Computed densities of states near the Fermi level for a set of crystals that contain aluminium

Using LDA calculations run in ABINIT 10.8.3, the densities of states near the Fermi level were determined for 8 crystals that contain aluminium. The results are shown below. Before these calculations, the structures were relaxed with a different method, PBE. The mean atomic mass listed in the table is obtained from the formula, not from the calculations.

```
crystal             DOS within 0.2 eV of the Fermi level (states/eV per atom)  mean atomic mass (u)
TaAl (Cmmm)                                                              0.36                   104
LiAl2Rh (Heusler)                                                        0.37                    41
AlNi2Sb (P4mm)                                                           0.42                    67
Al2Pb (Immm)                                                             0.49                    87
AlIn2P3 (P-3m1)                                                          0.49                    58
SrCaAl2O6 (P4/mmm)                                                       0.64                    28
TaAl (R-3m)                                                              0.65                   104
AlRu (CsCl type)                                                         0.80                    64
```

At 0.80 states/eV per atom, the density of states near the Fermi level of AlRu is highest among these crystals, and at 0.36 states/eV per atom, that of TaAl (Cmmm) is lowest. Comparing the density of states near the Fermi level with the mean atomic mass across the table reveals no clear trend.